Below are 6 films with (10-10) faces with their electron affinity, band gap and ionisation energy, each calculated with PBE+D4 using CP2K. The structures used here come from an earlier relaxation with PBEsol.

| crystal | crystal structure | film | electron affinity (eV) | band gap (eV) | ionisation energy (eV) |
|---|---|---|---|---|---|
| ZnO(10-10) | wurtzite | 5.6 Å | 4.51 | 1.368 | 5.881 |
| BP(10-10) | wurtzite | 16.5 Å | 4.50 | 0.501 | 4.996 |
| ZnS(10-10) | P6_3mc | 10.9 Å | 4.07 | 1.009 | 5.079 |
| GaN(10-10) | wurtzite | 8.3 Å | 3.98 | 1.662 | 5.641 |
| ZnTe(10-10) | wurtzite | 14.8 Å | 3.42 | 1.641 | 5.061 |
| SiC(10-10) | P6_3mc | 8.0 Å, H-capped | 2.05 | 2.981 | 5.027 |

The band gap spans from 0.501 eV for BP(10-10) to 2.981 eV for SiC(10-10). As a rule, the band gap is smaller where the electron affinity is larger, with some exceptions. Compare ZnO(10-10) and BP(10-10). The electron affinity is larger for ZnO(10-10) (4.51 eV against 4.50 eV), but the band gap of ZnO(10-10) is larger (1.368 eV against 0.501 eV), contrary to the trend.